Overview of maximum zone-centre phonon frequency without LO shift and minimum optical phonon frequency in crystals that contain indium

This table lists the maximum zone-centre phonon frequency without LO shift and minimum optical phonon frequency of 13 crystals that contain indium, as calculated with PBEsol in GPAW. The mean atomic mass is not a calculated result but follows from the formula.

| crystal | structure | mean atomic mass (u) | max. phonon at Γ, no LO shift (cm⁻¹) | min. optical phonon at Γ (cm⁻¹) |
|---|---|---|---|---|
| AlGaInAs3 | Imm2 | 72.72 | 359 | 56.3 |
| NaInTe2 | R-3m | 98.25 | 163 | 59.3 |
| NbInS2 | P-6m2 | 67.96 | 438 | 18.9 |
| InBiTe2 | R-3m | 144.75 | 105 | 54.9 |
| Al2GaIn3Sb6 | P-4m2 | 99.89 | 316 | 33.2 |
| AlInAsP | Pmn2_1 | 61.92 | 409 | 36.8 |
| GaInSe2 | Pmn2_1 | 85.62 | 264 | 41.4 |
| In3SbP2 | P3m1 | 88.03 | 313 | 33.0 |
| GaInPt | half-Heusler | 126.54 | 162 | 139.1 |
| ScInCu2O4 | C2/m | 43.86 | 676 | 61.7 |
| InMo3Te3 | P6_3/m | 112.21 | 272 | −349.1 |
| In2SbAs | P-4m2 | 106.58 | 199 | 41.4 |
| In3AuSb2Te2 | P-4m2 | 130.02 | 178 | 21.4 |

With 139.1 cm⁻¹, GaInPt has the highest minimum optical phonon frequency listed, while InMo3Te3 has the lowest at −349.1 cm⁻¹. There is no clear link between maximum zone-centre phonon frequency without LO shift and minimum optical phonon frequency among these crystals. A mean minimum optical phonon frequency of −53.4 cm⁻¹ is found for the 4 crystals that contain tellurium, against 51.3 cm⁻¹ for the others. In the phonon table, negative frequencies stand for imaginary ones, which indicates that the structure is not stable in this form.